**Calculated Young's modulus and longitudinal speed of sound for crystals of two elements**

Below you'll find Young's modulus and longitudinal speed of sound of 17 crystals of two elements, as calculated with r2SCAN in GPAW 26.7.0.

```
crystal             Young's modulus (GPa)  longitudinal speed of sound (km/s)
SiGe7 (Amm2)                        102.6                               5.131
NiO (rock salt)                     253.6                               7.184
ZnSe (wurtzite)                      78.4                               4.465
LaBi (rock salt)                     75.2                               3.416
LuGa3 (Cu3Au type)                  115.1                               3.983
AlP (zinc blende)                   130.1                               8.278
VIr (P4/mmm)                        325.1                               5.554
ScB2 (P6/mmm)                       449.1                              11.255
AgAu3 (Cu3Au type)                   70.4                               3.251
ZnAg (R-3m)                          74.5                               3.918
AlIr (CsCl type)                    276.9                               5.377
NiH (rock salt)                     198.4                               6.334
KF (rock salt)                       46.1                               4.813
PbS (rock salt)                      82.1                               3.686
WB2 (P6/mmm)                        406.4                               6.445
ZnTe (zinc blende)                   66.3                               3.868
MgO (zinc blende)                   132.8                               8.276
```

Of all entries, ScB2 shows the highest Young's modulus, 449.1 GPa, and KF the lowest, 46.1 GPa. Mostly, the crystals with a higher Young's modulus also show a higher longitudinal speed of sound. VIr goes against this: its Young's modulus is higher than that of AlP (325.1 GPa against 130.1 GPa), yet its longitudinal speed of sound is lower, 5.554 km/s against 8.278 km/s.